Calculated Fermi velocity and mean nearest-neighbour distance for 21 crystals with the rock-salt structure follow. Method: PBEsol, program: SIESTA.

```
crystal	mean Fermi velocity (×10⁵ m/s)	mean nearest-neighbour distance (Å)
CoO	1.29	2.09
CrC	3.28	2.02
CrP	4.43	2.41
ZrGe	4.72	2.72
CuO	4.78	2.09
HgS	5.42	2.73
TiC	5.64	2.15
PdO	6.60	2.23
AlP	6.71	2.53
InS	7.77	2.81
CuS	7.84	2.41
GaP	8.52	2.56
BiS	8.61	2.95
GaS	8.86	2.60
ZrN	10.61	2.28
CuBi	11.90	2.78
InSi	12.44	2.79
GaBi	12.46	2.96
SiSn	13.12	2.81
AlIn	13.15	2.87
SnSb	13.39	3.06
```

Crystals with a larger mean nearest-neighbour distance mostly have a higher Fermi velocity as well. HgS and ZrN break the pattern. Mean nearest-neighbour distance: 2.73 Å for HgS, 2.28 Å for ZrN. Fermi velocity: 5.42 ×10⁵ m/s for HgS, 10.61 ×10⁵ m/s for ZrN, so the Fermi velocity of HgS is lower. Mean nearest-neighbour distance ranges from 2.02 Å for CrC to 3.06 Å for SnSb.